**Defect formation energy and maximum shift of a host atom of hydrogen interstitials**

With SevenNet-0 in SevenNet 0.13.0, the defect formation energy and maximum shift of a host atom were calculated for 9 hydrogen interstitials. The results are listed in the table.

| crystal | crystal structure | defect | defect formation energy (eV) | max. shift of a host atom (Å) |
|---|---|---|---|---|
| AuPdSn8 | C222 | H interstitial, cell of 31 atoms | 0.5 | 0.3 |
| Nb | bcc | H interstitial, cell of 33 atoms | −0.2 | 0.1 |
| Ga2Te5 | I4/m | H interstitial, cell of 29 atoms | 0.6 | 0.3 |
| Al2SbAs | P-4m2 | H interstitial, cell of 33 atoms | 0.6 | 0.5 |
| Si | diamond | H interstitial, cell of 33 atoms | 0.9 | 0.3 |
| SiGe | C2/m | H interstitial, cell of 37 atoms | 0.7 | 0.2 |
| Y2O3 | P-3m1 | H interstitial, +1% biaxial strain in the (0001) plane, cell of 31 atoms | 1.1 | 1.0 |
| Pd | fcc | H interstitial, cell of 28 atoms | −0.3 | 0.0 |
| Cu2Ir | CdI2 type | H interstitial, −1.5% biaxial strain in the (0001) plane, cell of 28 atoms | 0.5 | 0.1 |

Of all entries, the defect formation energy of the H interstitial in Y2O3 is highest (1.1 eV). That of the H interstitial in Pd is lowest (−0.3 eV). A tendency is seen between maximum shift of a host atom and defect formation energy. Where the maximum shift of a host atom is larger, the defect formation energy is mostly higher too. One exception is the H interstitial in AuPdSn8 compared with the H interstitial in SiGe: the H interstitial in AuPdSn8 has the larger maximum shift of a host atom of the two (0.3 Å against 0.2 Å), yet its defect formation energy is lower (0.5 eV against 0.7 eV). The defect energies are for neutral defects, with atoms exchanged with the pure elements.